Density of states near the Fermi level, volume per atom and Fermi velocity of crystals that contain tantalum, calculated values

The table lists the density of states near the Fermi level, volume per atom and Fermi velocity of 14 crystals that contain tantalum, calculated with PW91 in GPAW. Unlike the other columns, the mean atomic mass is derived from the formula rather than calculated.

```
crystal  structure  DOS within 0.2 eV of the Fermi level (states/eV per atom)  volume per atom (Å³)  mean Fermi velocity (×10⁵ m/s)  mean atomic mass (u)
TiTaC2      P4/mmm                                                       0.30                 10.75                           6.686                 63.21
TaVC2       P4/mmm                                                       0.51                 10.30                           5.083                 63.98
ZrTaB2      P4/mmm                                                       0.33                 13.23                           7.538                 73.45
ZrTaC2      P4/mmm                                                       0.29                 12.00                           7.448                 74.05
TaMoC2      P4/mmm                                                       0.48                 10.83                           6.654                 75.23
TaNi2Si       P4mm                                                       0.75                 12.92                           3.496                 81.61
TiTaGe2       Pmm2                                                       0.48                 16.66                           5.453                 93.52
HfTaC2      P4/mmm                                                       0.27                 11.85                           7.810                 95.87
TaWC2       P4/mmm                                                       0.41                 10.84                           8.103                 97.20
TaSi         I-4m2                                                       0.54                 16.99                           6.117                104.52
TaSi          Cmmm                                                       0.42                 15.90                           8.116                104.52
TaCdSe2      P-6m2                                                       0.60                 23.91                           4.127                112.83
TaPbSe2      P-6m2                                                       0.42                 24.86                           5.145                136.52
TaNbW2       F-43m                                                       0.70                 16.94                           6.823                160.38
```

A larger volume per atom is, in most cases, accompanied by a higher mean atomic mass. Compared with TaWC2, ZrTaB2 has a larger volume per atom (13.23 Å³ against 10.84 Å³) but a lower mean atomic mass (73.45 u against 97.20 u), contrary to the trend. The comparison of TaNi2Si with HfTaC2 gives another counterexample. Of the two, TaNi2Si has the larger volume per atom, 12.92 Å³ against 11.85 Å³. Its mean atomic mass, however, is lower than that of HfTaC2, 81.61 u against 95.87 u. Values of the volume per atom lie between 10.30 Å³, for TaVC2, and 24.86 Å³, for TaPbSe2. TiTaGe2 and TaNbW2 have nearly the same volume per atom (16.66 Å³ and 16.94 Å³) but clearly different values of the mean atomic mass (93.52 u and 160.38 u). Compared with measurement, PW91 usually gives slightly larger volumes and hence slightly lower densities.